## Crystals with the fluorite structure compared by lattice parameter a and density

For this comparison I took 8 crystals with the fluorite structure and calculated their lattice parameter a and density with PET-OMat-S+D3(BJ), using UPET 0.3.1. I include the mean atomic mass for reference. It depends only on the formula.

```
crystal  a (Å)  density (g/cm³)  mean atomic mass (u)
CaH2     5.357            1.819                    14
SiO2     4.558            4.215                    20
MgF2     4.960            3.392                    21
TiO2     4.806            4.779                    27
SrF2     5.824            4.224                    42
CdF2     5.454            6.159                    50
CeO2     5.432            7.134                    57
BaF2     6.244            4.784                    58
```

If I sort the table by lattice parameter a, BaF2 comes out on top at 6.244 Å and SiO2 at the bottom at 4.558 Å. I see a general tendency for the lattice parameter a to be larger when the mean atomic mass is higher. It is a tendency, not a law. The tendency does not hold for TiO2 compared with CaH2. Although the mean atomic mass of TiO2 is higher (27 u against 14 u), its lattice parameter a, 4.806 Å, is smaller than the 5.357 Å of CaH2. A further case is CeO2 compared with SrF2. Here CeO2 has the higher mean atomic mass (57 u, against 42 u for SrF2), and still its lattice parameter a of 5.432 Å is smaller than the 5.824 Å I obtained for SrF2.